### Electron affinity and band gap for a set of films with (110) faces that contain phosphorus

The table below lists the electron affinity and band gap of 6 films with (110) faces that contain phosphorus, calculated with LDA in GPAW. Before these calculations, the structures were relaxed with PBE.

| crystal | crystal structure | film | electron affinity (eV) | band gap (eV) |
|---|---|---|---|---|
| InP(110) | zinc blende | 10.5 Å | 4.355 | 0.96 |
| Ga5As3P2(110) | – | 10 Å, P at the surface | 4.523 | 0.79 |
| Al3As2P(110) | – | 12 Å, P at the surface | 4.579 | 0.99 |
| ZnGeP2(110) | I-42d | 3.9 Å | 4.647 | 1.27 |
| AlP(110) | zinc blende | 11.7 Å | 4.674 | 1.20 |
| Ga2SbP(110) | – | 9 Å, P at the surface | 4.835 | 0.26 |

The electron affinity does not follow the band gap in any clear way here. At 4.835 eV, the electron affinity of Ga2SbP(110) is the largest listed here. The smallest value, 4.355 eV, is that of InP(110).